# Calculation of shear modulus and formation energy for crystals of space group P4/mmm

Calculations were carried out with the unnamed code at the HSE06 level for 18 crystals of space group P4/mmm. The shear modulus and formation energy obtained are listed below.

```
crystal   shear modulus (GPa)  formation energy (eV/atom)
Al4GaIr5               125.09                     -1.0421
TiAlAg2                 42.27                     -0.0380
Ga2Ru                   75.97                     -0.4408
GaRh5P                  97.24                     -0.6252
CaYFe2O5                61.95                     -2.4014
Ta3In                   85.95                     -0.0270
TaMo7                  133.92                     -0.0722
Y3Zn2Au                 37.51                     -0.5712
In2Ni                   40.07                     -0.1613
TiAl5Co                 80.05                     -0.3993
NbRuMo2                 99.47                      0.0471
SrYFe2O5                73.06                     -2.4618
Ta2AlRu3               109.62                     -0.7513
Nb5WMo4                 74.07                     -0.1198
In2Ru                   63.30                     -0.1951
GaNi5P                  99.79                     -0.4832
Ca2Ti2O5                71.42                     -2.9695
NbAl5Co4               133.65                     -0.4367
```

Among the crystals listed, the formation energy is highest for NbRuMo2, at 0.0471 eV/atom, and lowest for Ca2Ti2O5, at -2.9695 eV/atom. From the values obtained, no clear connection between the formation energy and the shear modulus is found. The formation energy of Ga2Ru, -0.4408 eV/atom, is close to that of NbAl5Co4, -0.4367 eV/atom. The shear modulus, however, is 75.97 GPa for Ga2Ru and 133.65 GPa for NbAl5Co4. The mean formation energy is -2.6109 eV/atom for the 3 crystals that contain oxygen and -0.3544 eV/atom for those that do not.